Calculated outward shift of the neighbours and defect formation energy of point defects in crystals that contain nickel

The table lists the outward shift of the neighbours and defect formation energy of 9 point defects in crystals that contain nickel, calculated with PET-OMat-S in UPET 0.3.1.

```
crystal      crystal structure                                                       defect  mean outward shift of neighbours (Å)  defect formation energy (eV)
NiSi                      Pnma                          Si-on-Ni antisite, cell of 32 atoms                                  0.04                           3.5
Ti5Ni4P4                  I4/m                           Ni-on-P antisite, cell of 26 atoms                                  0.01                           2.8
CoNi2Si6                  Immm                                 Ni vacancy, cell of 35 atoms                                 −0.12                           2.5
LuNi4Sn                  F-43m                                 Sn vacancy, cell of 23 atoms                                 −0.02                           1.5
Ni2Cu3AgSn2                 Pm            Sn-on-Ni antisite (site 2 of 2), cell of 32 atoms                                  0.10                           1.5
Al4CoNiRu2                R-3m                          Al-on-Co antisite, cell of 32 atoms                                  0.10                           1.4
MnNiP                    P-62m                                 Mn vacancy, cell of 26 atoms                                 −0.02                           0.8
NiTeSe                    P3m1                          Se-on-Te antisite, cell of 27 atoms                                 −0.04                          −0.1
FeNi                      Fmmm  Ni-on-Fe antisite (next to 6 Fe and 6 Ni), cell of 32 atoms                                 −0.01                          −0.3
```

Across the table, the defect formation energy spans from −0.3 eV for the Ni-on-Fe antisite in FeNi up to 3.5 eV for the Si-on-Ni antisite in NiSi. The data give no clear sign that the outward shift of the neighbours depends on the defect formation energy.